## Crystals of space group P4/mmm, computed density and maximum atomic spin moment

Calculations with PBE in VASP were carried out for 8 crystals of space group P4/mmm. The table gives the resulting density and maximum atomic spin moment. It is known that volumes from PBE tend to be somewhat too large, which makes the densities somewhat too low.

| crystal | density (g/cm³) | max. spin moment of an atom (μB) |
|---|---|---|
| GaNi6Ge | 8.930 | 0.203 |
| TiNbCo6 | 8.655 | 1.054 |
| NdBi2BrO4 | 7.915 | 2.810 |
| KGdMo2O6 | 6.433 | 6.583 |
| Sr2MnFeO6 | 5.555 | 2.880 |
| Ca2MnHgO4 | 4.995 | 2.528 |
| Mg2CrFe | 3.876 | 3.577 |
| Na5MnSO2 | 2.195 | 3.756 |

The density and the maximum atomic spin moment tend to move in opposite directions: where the density is higher, the maximum atomic spin moment is mostly smaller. The tendency does not hold for KGdMo2O6 and Ca2MnHgO4. Although the density of KGdMo2O6 is higher (6.433 g/cm³, compared with 4.995 g/cm³), its maximum atomic spin moment of 6.583 μB is larger than the 2.528 μB of Ca2MnHgO4. The maximum atomic spin moment ranges from 0.203 μB for GaNi6Ge to 6.583 μB for KGdMo2O6.